Listed below are the gap between filled and empty levels and maximum shift of a host atom of 11 point defects in crystals that contain oxygen. All values are calculated, with r2SCAN as the method and the unnamed code as the program.

| crystal | crystal structure | defect | gap between filled and empty levels (eV) | max. shift of a host atom (Å) |
|---|---|---|---|---|
| MgO | rock salt | O interstitial, cell of 55 atoms | 5.084 | 0.694 |
| SiGeO4 | C222_1 | Ge-on-Si antisite, cell of 24 atoms | 4.855 | 0.134 |
| ScAlCu2O4 | P-3m1 | O vacancy (next to 3 Al and 1 Cu), cell of 31 atoms | 2.074 | 0.388 |
| Ba2AlSbO6 | P4/mmm | O vacancy (next to 1 Al and 1 Sb), cell of 29 atoms | 2.041 | 0.279 |
| ZnO | rock salt | O vacancy, cell of 53 atoms | 1.146 | 0.067 |
| LaGaSe2O | Pca2_1 | O vacancy, cell of 39 atoms | 0.568 | 0.636 |
| TaAlO4 | Pbcn | H interstitial, cell of 49 atoms | 0.000 | 0.198 |
| SiO2 | P4_2/mnm | H interstitial, cell of 25 atoms | 0.000 | 0.174 |
| BaSrZrTiO6 | F-43m | Zr-on-Ba antisite, cell of 40 atoms | 0.000 | 0.106 |
| Na2NiO2 | Immm | Ni vacancy, cell of 34 atoms | 0.000 | 0.328 |
| Ba2MnMoO6 | Fm-3m | Mn interstitial, cell of 31 atoms | 0.000 | 0.506 |

The values of maximum shift of a host atom and gap between filled and empty levels do not appear to be related in any systematic way here.